### Calculated Young's modulus and mean nearest-neighbour distance for crystals that contain vanadium

For 12 crystals that contain vanadium, the Young's modulus and mean nearest-neighbour distance were calculated with PET-OMat-S in UPET, and the results are collected below.

| crystal | Young's modulus (GPa) | mean nearest-neighbour distance (Å) |
|---|---|---|
| V3Co4MoSi4 (P-43m) | 253.94 | 2.359 |
| TaVTeSe7 (P1) | 71.67 | 2.628 |
| Li2VO3 (Cc) | 190.50 | 1.938 |
| V2InTlO6 (R3) | 10.93 | 1.804 |
| HfV3O8 (Cmmm) | 279.02 | 1.944 |
| VWO5 (Pmma) | 272.28 | 1.914 |
| TiV2Cr2N5 (C2/m) | 290.67 | 2.008 |
| La2VMnO6 (R-3) | 56.63 | 2.069 |
| LaVSO2 (P4/mmm) | 141.64 | 2.259 |
| HfTaVC3 (P3m1) | 449.28 | 2.191 |
| VMoSi4 (Cmme) | 335.05 | 2.572 |
| Ti3VO8 (Cm) | 153.09 | 1.840 |

For these crystals, there is no evident connection between the mean nearest-neighbour distance and the Young's modulus. Among these crystals, V2InTlO6 has the smallest mean nearest-neighbour distance, 1.804 Å, and TaVTeSe7 the largest, 2.628 Å. The calculations treat all candidates alike, but they do not show whether each can be made, and some of these crystals are purely hypothetical.